This table gives calculated density of states near the Fermi level, distance to the site's neighbours, change in volume per atom and substitution energy for 7 gallium-doped crystals. The calculations used PBEsol and were run in the unnamed code.

```
crystal,crystal structure,defect,DOS within 0.4 eV of the Fermi level (states/eV per atom),mean distance to neighbours (Å),change in volume (%),substitution energy (eV)
TaNbWSi6,P2,"Ga-doped, cell of 36 atoms",0.31,2.827,0.5,0.4
CuAu5Sn6,C2/m,"Ga-doped, cell of 36 atoms",0.38,2.809,0.5,0.4
AlPt,P2_13,"Ga-doped, cell of 32 atoms",0.20,2.721,0.9,2.3
ScAgGe,P-62m,"Ga-doped, cell of 54 atoms",0.27,2.699,0.0,0.1
Si3Sn,P2_1/m,"Ga-doped, cell of 32 atoms",0.15,2.501,-1.5,-0.7
Zr2TaSiC4,P3m1,"Ga-doped, cell of 32 atoms",0.29,2.158,1.1,0.3
CdO,rock salt,"Ga-doped, cell of 32 atoms",0.04,2.073,-0.9,-1.4
```

As a rule, a higher substitution energy comes with a larger change in volume per atom here, with some exceptions. Compare Ga-doped TaNbWSi6 and Ga-doped Zr2TaSiC4. The substitution energy is 0.4 eV for Ga-doped TaNbWSi6 and 0.3 eV for Ga-doped Zr2TaSiC4, so Ga-doped TaNbWSi6 has the higher substitution energy. Still, its change in volume per atom of 0.5 % is smaller than the 1.1 % of Ga-doped Zr2TaSiC4. Ga-doped Zr2TaSiC4 has the largest change in volume per atom in the table, at 1.1 %. Ga-doped Si3Sn has the smallest change in volume per atom, at -1.5 %.

We consider neutral defects only. Atoms removed or added are exchanged with the pure elements.